Crystals that contain titanium: calculated formation energy, maximum atomic spin moment and mean nearest-neighbour distance

For 9 crystals that contain titanium, the formation energy, maximum atomic spin moment and mean nearest-neighbour distance were calculated with BEEF-vdW in VASP. The values are collected in the following table.

```
crystal      structure  formation energy (eV/atom)  max. spin moment of an atom (μB)  mean nearest-neighbour distance (Å)
TiCu3       Cu3Au type                        0.12                               0.9                                 2.69
TiAlCu            Imma                       -0.30                               0.8                                 2.63
Ti3Cu4          I4/mmm                       -0.11                               0.3                                 2.61
Ti3Co4          I4/mmm                       -0.18                               1.4                                 2.54
TiCr3N4          Pm-3m                       -0.70                               2.6                                 2.10
TiNiO3             R-3                       -2.14                               1.5                                 1.92
Ti2FeCoSb2         R3m                       -0.44                               1.1                                 2.56
Ti2MnCoSb2         R3m                       -0.35                               2.0                                 2.57
Ti3CrN4          Pm-3m                       -1.35                               2.4                                 2.12
```

Of all entries, TiCr3N4 shows the largest maximum atomic spin moment and Ti3Cu4 the smallest, with values of 2.6 μB and 0.3 μB. In general, a larger mean nearest-neighbour distance goes with a smaller maximum atomic spin moment, although the trend is not strict. One counterexample is TiCu3, whose mean nearest-neighbour distance of 2.69 Å is larger than that of Ti3Cu4 (2.61 Å). Its maximum atomic spin moment of 0.9 μB is nevertheless larger than the 0.3 μB found for Ti3Cu4. A further exception is Ti2MnCoSb2 against Ti3Co4: its mean nearest-neighbour distance is larger (2.57 Å against 2.54 Å), yet its maximum atomic spin moment is larger (2.0 μB against 1.4 μB).